**Table of volume per atom and density for crystals of three elements**

We calculated the volume per atom and density of 9 crystals of three elements with PBE, using GPAW, and list them in the following table. The mean atomic mass was obtained from the formula of each crystal, not calculated.

```
crystal            mean atomic mass (u)  volume per atom (Å³)  density (g/cm³)
W2SiGe (Pmm2)                     117.1                  15.6             12.5
ZrHfC2 (R-3m)                      73.4                  12.8              9.5
LuTiN2 (P4/mmm)                    62.7                  11.5              9.0
Al5Ga3Au4 (P-43m)                  94.3                  18.9              8.3
TaInS2 (P6_3/mmc)                  90.0                  21.5              7.0
Ga2GeTe4 (I-4m2)                  103.2                  27.9              6.1
Cd2PbSe3 (I-4m2)                  111.5                  33.0              5.6
Cd4SeS3 (P3m1)                     78.1                  26.8              4.8
CsRb2Ga9 (I-4m2)                   77.6                  26.7              4.8
```

Cd2PbSe3 has the largest volume per atom (33.0 Å³) and LuTiN2 the smallest volume per atom (11.5 Å³). Across the table, a higher density generally occurs with a smaller volume per atom. Compared with LuTiN2, W2SiGe has a higher density (12.5 g/cm³ versus 9.0 g/cm³) and yet a larger volume per atom (15.6 Å³ versus 11.5 Å³). Although W2SiGe has the larger volume per atom, its density exceeds that of LuTiN2. Its mean atomic mass of 117.1 u, compared with 62.7 u for LuTiN2, accounts for this.